Calculated Young's modulus and Debye temperature of crystals that contain barium

This entry collects Young's modulus and Debye temperature for 8 crystals that contain barium. The values come from r2SCAN+D3(BJ)-ATM calculations carried out in the unnamed code.

```
crystal,Young's modulus (GPa),elastic Debye temperature (K)
KBa4Bi3O (I4/mcm),43.72,169.06
KBa4Sb3O (I4/mcm),46.88,195.62
BaLiAgGeSe4 (I-4),46.91,210.25
BaLi2GeSe4 (I-42m),51.14,240.55
KBa4P3O (I4/mcm),52.52,234.13
Ba2AlSbO6 (P4/mmm),274.66,576.42
Ba2NbAlO6 (P4/mmm),282.42,598.98
Ba2TaAlO6 (P4/mmm),291.93,561.29
```

Ba2NbAlO6 has the highest Debye temperature in the table, at 598.98 K, while KBa4Bi3O has the lowest, at 169.06 K. Crystals with a higher Debye temperature generally have a higher Young's modulus as well, though not without exception.

Compare BaLi2GeSe4 and KBa4P3O: the Debye temperature is higher for BaLi2GeSe4 (240.55 K as opposed to 234.13 K), yet the Young's modulus of BaLi2GeSe4 is lower, at 51.14 GPa against 52.52 GPa. The 3 crystals that contain aluminium have a mean Debye temperature of 578.90 K. For the remainder the mean is 209.92 K.